The table holds 8 films that contain rubidium with their ionisation energy, electron affinity and band gap, all calculated with HSE06@PBE using GPAW 26.7.0. All geometries come from an earlier relaxation with LDA.

```
crystal        crystal structure                     film  ionisation energy (eV)  electron affinity (eV)  band gap (eV)
RbGaF4(100)                I-4m2                    3.7 Å                    9.46                    2.66            6.8
RbLiO(11-20)            P6_3/mmc                    5.1 Å                    3.87                    1.32            2.6
RbGaBrF3(100)                  –   7 Å, Br at the surface                    7.82                    2.33            5.5
RbKNa2H4(110)                  –  10 Å, Rb at the surface                    3.83                    0.60            3.2
RbF(001)               rock salt                    5.5 Å                    7.33                    0.68            6.7
RbGaHF3(100)                   –    7 Å, H at the surface                    8.51                    0.81            7.7
RbGaClF3(100)                  –   7 Å, Cl at the surface                    9.22                    2.39            6.8
RbBr(110)              CsCl type                   22.4 Å                    6.05                    1.05            5.0
```

The ionisation energy and the electron affinity tend to rise together in this table, although a few rows break the pattern. One exception is RbF(001): its ionisation energy is higher than that of RbLiO(11-20) (7.33 eV against 3.87 eV), yet its electron affinity is smaller (0.68 eV against 1.32 eV). Mean electron affinity: 2.05 eV over the 4 crystals that contain gallium, 0.91 eV over all others. The electron affinity runs from 0.60 eV for RbKNa2H4(110) up to 2.66 eV for RbGaF4(100).